# Table of maximum zone-centre phonon frequency without LO shift, mean nearest-neighbour distance, minimum optical phonon frequency and formation energy for crystals of space group Imm2

The table below lists the maximum zone-centre phonon frequency without LO shift, mean nearest-neighbour distance, minimum optical phonon frequency and formation energy of 11 crystals of space group Imm2, which we calculate with SevenNet-l3i5 in SevenNet.

| crystal | max. phonon at Γ, no LO shift (cm⁻¹) | mean nearest-neighbour distance (Å) | min. optical phonon at Γ (cm⁻¹) | formation energy (eV/atom) |
|---|---|---|---|---|
| Sc2GeTe2Se2 | 211 | 2.7352 | -95.54 | -0.99 |
| CdHg4S5 | 266 | 2.5891 | 23.31 | -0.24 |
| Ta2AsP | 338 | 2.5725 | 102.95 | -0.73 |
| Nb6AsP5 | 357 | 2.5553 | 104.95 | -0.94 |
| Si4GeSn | 431 | 2.4398 | 86.60 | 0.11 |
| Sr2RuS2O2 | 686 | 2.3160 | -119.75 | -1.51 |
| KLaZr2O6 | 760 | 2.1900 | -83.04 | -3.14 |
| ZrHfNb2VN5 | 577 | 2.1638 | 55.70 | -1.28 |
| Si3GeC2 | 654 | 2.0178 | 148.09 | 0.08 |
| KAlRu2O6 | 748 | 1.9517 | 141.16 | -1.36 |
| ScAl2GaO6 | 735 | 1.8963 | 90.29 | -2.73 |

Crystals with a higher formation energy mostly have a lower maximum zone-centre phonon frequency without LO shift. Compare Si4GeSn with Sc2GeTe2Se2: Si4GeSn has the higher formation energy, 0.11 eV/atom against -0.99 eV/atom, while its maximum zone-centre phonon frequency without LO shift of 431 cm⁻¹ is higher than the 211 cm⁻¹ of Sc2GeTe2Se2. The 4 crystals that contain oxygen have a mean formation energy of -2.19 eV/atom, the others one of -0.57 eV/atom. The formation energy ranges from -3.14 eV/atom for KLaZr2O6 to 0.11 eV/atom for Si4GeSn.

Imaginary phonon frequencies appear as negative values below. A structure with such a value is not stable in the form we computed.